**The mean nearest-neighbour distance and surface energy of films that contain silicon from calculation**

Using the unnamed code, I obtained the mean nearest-neighbour distance and surface energy of 13 films that contain silicon at the r2SCAN level. These calculated values are listed in the table.

| crystal | crystal structure | film | mean nearest-neighbour distance (Å) | surface energy (J/m²) |
|---|---|---|---|---|
| BaSi2(001) | P4_332 | 15.0 Å | 2.6976 | 0.8 |
| TiSi(010) | Cmmm | 6.3 Å | 2.6389 | 1.2 |
| MoSiGe(100) | I4mm | 11.5 Å | 2.5896 | 2.4 |
| WMoSi3Ge(010) | Amm2 | 9.1 Å | 2.5306 | 2.2 |
| HfTiMo2Si4(100) | C2/m | 18.8 Å | 2.4959 | 2.2 |
| TiTaSi4(010) | Amm2 | 7.1 Å | 2.4590 | 1.9 |
| TiNiSi4(11-20) | R-3m | 9.1 Å | 2.3268 | 1.6 |
| Cu2SiSe3(010) | Cc | 5.8 Å | 2.3068 | 0.3 |
| NiPdSi2(100) | Pmn2_1 | 5.1 Å | 2.2784 | 1.6 |
| CeCo2Si2(100) | I4/mmm | 3.9 Å | 2.1757 | 1.8 |
| SiS2(110) | I-42d | 7.8 Å | 2.0644 | 0.7 |
| LiSiNO(100) | Pca2_1 | 10.5 Å | 1.6895 | 1.8 |
| SiO2(110) | C222_1 | 13.0 Å | 1.5803 | 2.0 |

Of the crystals in the table, BaSi2(001) has the largest mean nearest-neighbour distance, 2.6976 Å, and SiO2(110) has the smallest, 1.5803 Å. I see no systematic connection between the mean nearest-neighbour distance and the surface energy in these data.